# Results on minimum direct gap and ionisation energy for films with (10-10) faces

This report covers 6 films with (10-10) faces. Their minimum direct gap and ionisation energy were obtained from LDA calculations carried out in GPAW 26.7.0 and are given in the following table. Prior to these calculations, the crystal structures had been relaxed with r2SCAN.

| crystal | crystal structure | film | minimum direct gap (eV) | ionisation energy (eV) |
|---|---|---|---|---|
| SiC(10-10) | wurtzite | 5.3 Å, H-capped | 3.432 | 5.21 |
| GeSn(10-10) | wurtzite | 3.7 Å, H-capped | 1.247 | 4.96 |
| ZnSe(10-10) | P6_3mc | 6.9 Å | 1.546 | 5.94 |
| MgZnO2(10-10) | R-3m | 5.2 Å | 0.604 | 4.29 |
| ZnS(10-10) | wurtzite | 9.8 Å | 2.165 | 6.25 |
| Ge(10-10) | P6_3/mmc | 13.9 Å, H-capped | 0.524 | 4.21 |

Crystals with a larger minimum direct gap tend to have a higher ionisation energy as well, although the relation is not strict. This does not hold for SiC(10-10) and ZnSe(10-10). The minimum direct gap is 3.432 eV for SiC(10-10) and 1.546 eV for ZnSe(10-10), while the ionisation energy is 5.21 eV and 5.94 eV, so the ionisation energy of SiC(10-10) is lower. At the upper end of the range, SiC(10-10) reaches a minimum direct gap of 3.432 eV. At the lower end stands Ge(10-10), with 0.524 eV.